Films that contain aluminium and their calculated electron affinity, ionisation energy and band gap

Listed below are the electron affinity, ionisation energy and band gap of 14 films that contain aluminium, as calculated using HSE06 and the VASP 6.6.1 code. The crystal structures had previously been relaxed with LDA.

| crystal | crystal structure | film | electron affinity (eV) | ionisation energy (eV) | band gap (eV) |
|---|---|---|---|---|---|
| ScAlN2(11-20) | P-6m2 | 3.5 Å | 2.100 | 4.28 | 2.176 |
| Al2PN(11-20) | P3m1 | 3.4 Å | 2.784 | 6.40 | 3.613 |
| AlAs(10-10) | wurtzite | 3.4 Å | 2.854 | 6.11 | 3.254 |
| AlGaPN(11-20) | P3m1 | 8.6 Å | 3.227 | 5.30 | 2.076 |
| AlIn2As2P(010) | Cm | 4.1 Å | 3.375 | 5.79 | 2.413 |
| InAlN2(110) | I-42d | 9.9 Å | 3.777 | 6.01 | 2.232 |
| Al2BiAs(11-20) | R3m | 8.4 Å | 3.793 | 5.00 | 1.208 |
| AlGa4As3P2(11-20) | R3m | 7.8 Å | 3.870 | 5.57 | 1.702 |
| AlInAsP(11-20) | R3m | 10.1 Å | 4.123 | 5.57 | 1.448 |
| GaAlAs2(11-20) | R3m | 10.0 Å | 4.198 | 5.55 | 1.356 |
| Al3BAs4(11-20) | R3m | 9.6 Å | 4.232 | 5.40 | 1.169 |
| AlBAs2(11-20) | R3m | 12.8 Å | 4.328 | 5.11 | 0.786 |
| AlP(110) | zinc blende | 5.8 Å | 4.999 | 6.05 | 1.054 |
| NbAlO4(100) | Cmmm | 9.5 Å | 6.621 | 7.28 | 0.659 |

The largest band gap in the table is that of Al2PN(11-20), at 3.613 eV, whereas NbAlO4(100), at 0.659 eV, has the smallest. Crystals with a larger electron affinity tend to have a smaller band gap. One departure from the trend involves AlAs(10-10) and ScAlN2(11-20): AlAs(10-10) has the larger electron affinity of the two (2.854 eV versus 2.100 eV) but the larger band gap (3.254 eV versus 2.176 eV). The mean band gap is 2.524 eV for the 4 crystals that contain nitrogen and 1.505 eV for the rest of the set.